The following values of lattice parameter a and formation energy for 9 crystals of space group P3m1 that contain bismuth are calculated, not measured. The calculations used MACE-MPA-0 as implemented in MACE. Unlike the other columns, the mean atomic mass is fixed by the formula and was not calculated.

```
crystal      a (Å)  mean atomic mass (u)  formation energy (eV/atom)
In2BiP        4.49                 117.4                      -0.041
PdPtBiSb      4.29                 158.1                      -0.390
CuPdSnBi      4.30                 124.4                      -0.190
Al2BiAs       4.24                  84.5                      -0.127
CuBiO2        4.02                  76.1                      -0.750
In2Au6PdBi    4.62                 172.7                      -0.085
AlBiAsP       4.00                  85.5                      -0.119
AlInBiAs      4.36                 106.4                      -0.048
Cu3Au3Sn5Bi   4.35                 132.0                      -0.085
```

As a rule, though not always, a larger lattice parameter a comes with a higher formation energy. PdPtBiSb does not follow this pattern: its lattice parameter a is larger than that of AlBiAsP (4.29 Å against 4.00 Å), yet its formation energy is lower (-0.390 eV/atom against -0.119 eV/atom).

The lattice parameter a ranges from 4.00 Å for AlBiAsP to 4.62 Å for In2Au6PdBi. A similar lattice parameter a does not guarantee a similar formation energy: CuBiO2 and AlBiAsP have a lattice parameter a of 4.02 Å and 4.00 Å, but a formation energy of -0.750 eV/atom and -0.119 eV/atom. Averaged over the 3 crystals that contain indium, the lattice parameter a is 4.49 Å, compared with 4.20 Å for the others.